PBEsol calculations in FLEUR MaX-R8.1 supplied the band gaps of the 10 crystals that contain zinc in the following table. The crystal structures had been relaxed beforehand with PBE+D3(BJ). The mean atomic mass is not a calculated result. It follows directly from the chemical formula.

| crystal | structure | mean atomic mass (u) | band gap (eV) |
|---|---|---|---|
| ZnSe2 | P6_3/mmc | 74 | 0.00 |
| ZnCdNCl | P3m1 | 57 | 0.00 |
| Zn2IN | P3m1 | 68 | 0.17 |
| ZnO | P4_2/mnm | 41 | 0.70 |
| ZnSiN2 | R3m | 30 | 0.72 |
| ZnO | rock salt | 41 | 0.77 |
| Sc2Zn2S5 | P-3m1 | 42 | 1.11 |
| ZnSnO2 | P4/nmm | 54 | 1.25 |
| ZnPbNCl | P3m1 | 81 | 1.34 |
| ZnSnO2 | P4mm | 54 | 1.42 |

A mean band gap of 1.03 eV is found for the 4 crystals that contain oxygen, and of 0.56 eV for the rest. Whether the mean atomic mass is high or low tells little about the band gap of these crystals.